Calculated values of formation energy and lattice parameter c are reported here for 6 crystals of space group P6_3/mmc that contain sulfur. They were obtained with GPAW at the r2SCAN+D3(BJ) level.

```json
[
  {"crystal": "TiS2", "formation energy (eV/atom)": -1.42, "c (Å)": 11.96},
  {"crystal": "NbS2", "formation energy (eV/atom)": -1.29, "c (Å)": 12.17},
  {"crystal": "TaS2", "formation energy (eV/atom)": -1.29, "c (Å)": 12.26},
  {"crystal": "MoS2", "formation energy (eV/atom)": -1.07, "c (Å)": 12.32},
  {"crystal": "InS", "formation energy (eV/atom)": -0.77, "c (Å)": 16.25},
  {"crystal": "CuS", "formation energy (eV/atom)": -0.32, "c (Å)": 16.27}
]
```

In most cases, a crystal whose formation energy is higher also has a lattice parameter c that is larger. Across the table, the lattice parameter c is largest for CuS (16.27 Å) and smallest for TiS2 (11.96 Å).